# Results for films with (001) faces: electron affinity, ionisation energy and band gap

This table contains 10 films with (001) faces together with their electron affinity, ionisation energy and band gap. None of the values were taken from elsewhere, since I calculated all of them with PBE in CP2K. The crystal structures used here had already been relaxed with r2SCAN.

| crystal | crystal structure | film | electron affinity (eV) | ionisation energy (eV) | band gap (eV) |
|---|---|---|---|---|---|
| HfO2(001) | Pnma | 9.8 Å | 3.89 | 7.733 | 3.848 |
| SrHfO3(001) | Pnma | 11.5 Å | 1.98 | 5.690 | 3.715 |
| YN(001) | rock salt | 7.4 Å | 2.81 | 3.132 | 0.320 |
| Li2TiF6(001) | P4_2/mnm | 9.1 Å | 3.73 | 8.351 | 4.616 |
| GeSnO4(001) | I4_1/a | 5.4 Å | 6.18 | 7.648 | 1.465 |
| RbCl(001) | rock salt | 10.0 Å | 1.21 | 6.006 | 4.793 |
| SnO2(001) | Pbcn | 10.5 Å | 6.56 | 7.106 | 0.548 |
| GeO2(001) | P4_12_12 | 14.4 Å | 5.84 | 8.027 | 2.184 |
| NaBF4(001) | Cmcm | 6.9 Å | 1.39 | 9.226 | 7.838 |
| MgC2(001) | I4/mmm | 8.4 Å | 4.25 | 6.964 | 2.716 |

- At the top of the range for band gap is NaBF4(001) with 7.838 eV, and at the bottom is YN(001) with 0.320 eV.
- There is a rough trend in the table. The crystals with a larger electron affinity usually have a smaller band gap.
- For GeO2(001) and YN(001), the relation is reversed. The electron affinity of GeO2(001) is larger (5.84 eV against 2.81 eV), but its band gap is larger (2.184 eV against 0.320 eV).